**Table of densities of states near the Fermi level for crystals of three elements**

For 9 crystals of three elements, the table gives the densities of states near the Fermi level calculated with vdW-DF2 in SIESTA. The crystal structures had been relaxed with PBE+D3(BJ) before these calculations. Unlike the other columns, the mean atomic mass comes directly from the formula.

| crystal | DOS within 0.2 eV of the Fermi level (states/eV per atom) | mean atomic mass (u) |
|---|---|---|
| In2BiSb (P4mm) | 0.278 | 140 |
| HfTeSe (P3m1) | 0.182 | 128 |
| VPtTe4 (C2/m) | 0.543 | 126 |
| VPtSe4 (C2/m) | 0.430 | 94 |
| VPtS4 (C2/m) | 0.367 | 62 |
| NbWO4 (P-6m2) | 0.428 | 57 |
| TiSeS (P6_3mc) | 0.241 | 53 |
| TiSeS (P3m1) | 0.224 | 53 |
| CoNiO4 (R-3m) | 0.429 | 30 |

With 0.543 states/eV per atom, VPtTe4 has the highest density of states near the Fermi level listed, while HfTeSe has the lowest at 0.182 states/eV per atom. There is no clear link between density of states near the Fermi level and mean atomic mass among these crystals. Density of states near the Fermi level rises at each step along VPtS4 0.367 states/eV per atom, VPtSe4 0.430 states/eV per atom, VPtTe4 0.543 states/eV per atom, where one element moves down its group. The 3 crystals that contain vanadium have a mean density of states near the Fermi level of 0.447 states/eV per atom, the others one of 0.297 states/eV per atom.